Table of density and band gap, calculated with PBE in the unnamed plane-wave code, covering 14 crystals of space group Cmmm that contain oxygen.

```
crystal  density (g/cm³)  band gap (eV)
ZnBe2O3              2.6           0.37
Sr5AlO2              3.8           0.00
Mg2Te3O              3.9           0.00
ZrTi3O8              4.5           1.95
Si3GeO8              4.7           3.57
Ga2O                 4.8           0.00
CdSn2O3              5.3           0.00
BaZr2O5              5.7           2.80
Ge3SnO8              6.2           0.88
GeSn3O8              6.5           0.63
HfSiO4               7.2           1.81
FeBiO4               7.4           0.00
SrHf2O5              7.7           3.36
NaTaO                8.4           0.00
```

In this table the band gap and the density show no clear relation.

PBE tends to give band gaps below the measured values. Measured volumes are usually a little smaller than those from PBE, so its densities run slightly low.